We look at 16 crystals that contain carbon. Their density, minimum direct gap and mean nearest-neighbour distance were calculated with r2SCAN+rVV10. The code was the unnamed code. Keep in mind that some of these crystals exist only on paper. The calculations do not show which ones can be made.

```json
[
  {"crystal": "ScIn3C3", "structure": "P6_3/mmc", "density (g/cm³)": 6.59, "minimum direct gap (eV)": 0.63, "mean nearest-neighbour distance (Å)": 2.2716},
  {"crystal": "ScGa3C3", "structure": "P6_3/mmc", "density (g/cm³)": 5.74, "minimum direct gap (eV)": 1.83, "mean nearest-neighbour distance (Å)": 2.0838},
  {"crystal": "SiGe2C3", "structure": "P3m1", "density (g/cm³)": 5.12, "minimum direct gap (eV)": 3.62, "mean nearest-neighbour distance (Å)": 1.9230},
  {"crystal": "Te2C", "structure": "Cmce", "density (g/cm³)": 4.43, "minimum direct gap (eV)": 0.92, "mean nearest-neighbour distance (Å)": 1.9091},
  {"crystal": "Te2C", "structure": "R-3c", "density (g/cm³)": 4.38, "minimum direct gap (eV)": 1.27, "mean nearest-neighbour distance (Å)": 1.9054},
  {"crystal": "Te2C", "structure": "Pbcn", "density (g/cm³)": 4.34, "minimum direct gap (eV)": 0.98, "mean nearest-neighbour distance (Å)": 1.9055},
  {"crystal": "Te2C", "structure": "Pa-3", "density (g/cm³)": 4.19, "minimum direct gap (eV)": 1.48, "mean nearest-neighbour distance (Å)": 1.9054},
  {"crystal": "ScAl3C3", "structure": "P6_3/mmc", "density (g/cm³)": 3.33, "minimum direct gap (eV)": 1.71, "mean nearest-neighbour distance (Å)": 2.0587},
  {"crystal": "Se2C", "structure": "R-3c", "density (g/cm³)": 3.26, "minimum direct gap (eV)": 2.44, "mean nearest-neighbour distance (Å)": 1.6918},
  {"crystal": "AsH5C4SO4", "structure": "P-1", "density (g/cm³)": 2.10, "minimum direct gap (eV)": 2.98, "mean nearest-neighbour distance (Å)": 1.2689},
  {"crystal": "H5C4SNO4", "structure": "P-1", "density (g/cm³)": 1.87, "minimum direct gap (eV)": 3.98, "mean nearest-neighbour distance (Å)": 1.2064},
  {"crystal": "CO2", "structure": "R-3c", "density (g/cm³)": 1.81, "minimum direct gap (eV)": 7.39, "mean nearest-neighbour distance (Å)": 1.1601},
  {"crystal": "PH5C4SO4", "structure": "P-1", "density (g/cm³)": 1.70, "minimum direct gap (eV)": 3.06, "mean nearest-neighbour distance (Å)": 1.2554},
  {"crystal": "CS2", "structure": "R-3c", "density (g/cm³)": 1.64, "minimum direct gap (eV)": 3.19, "mean nearest-neighbour distance (Å)": 1.5516},
  {"crystal": "SiH9C3Cl", "structure": "P2_1/m", "density (g/cm³)": 1.20, "minimum direct gap (eV)": 6.38, "mean nearest-neighbour distance (Å)": 1.2195},
  {"crystal": "HC", "structure": "Pbca", "density (g/cm³)": 1.17, "minimum direct gap (eV)": 4.75, "mean nearest-neighbour distance (Å)": 1.0845}
]
```

As a rule, a larger mean nearest-neighbour distance comes with a higher density. The rule is not strict. ScAl3C3 and Te2C (R-3c) are one exception. The mean nearest-neighbour distance of ScAl3C3 is larger (2.0587 Å against 1.9054 Å). But its density is lower (3.33 g/cm³ against 4.38 g/cm³).